Below are the density, formation energy and mean nearest-neighbour distance of 7 crystals of space group P3m1. The values come from PBEsol calculations done in VASP, not from measurement. The column with the mean atomic mass needs no calculation, since the formula fixes it.

| crystal | mean atomic mass (u) | density (g/cm³) | formation energy (eV/atom) | mean nearest-neighbour distance (Å) |
|---|---|---|---|---|
| Si4Ge3Sn5 | 76.98 | 4.87 | 0.14 | 2.514 |
| B3As2N | 32.71 | 4.89 | 0.13 | 1.826 |
| Li3Ag3H5Br | 35.78 | 5.23 | −0.11 | 2.130 |
| AgSbSeO | 81.15 | 6.81 | −0.19 | 2.364 |
| Li2Ga2InAs | 57.18 | 4.97 | −0.25 | 2.695 |
| ZnCd3Te2Se2 | 101.97 | 5.72 | −0.46 | 2.640 |
| Al2Ga3SbN6 | 39.08 | 5.44 | −0.63 | 1.946 |

Of all entries, AgSbSeO has the highest density (6.81 g/cm³), while Si4Ge3Sn5 has the lowest (4.87 g/cm³). In most cases, the crystal with the higher density has the lower formation energy. Compare AgSbSeO and Al2Ga3SbN6: AgSbSeO has a higher density, 6.81 g/cm³ against 5.44 g/cm³, and still its formation energy of −0.19 eV/atom is higher than the −0.63 eV/atom of Al2Ga3SbN6.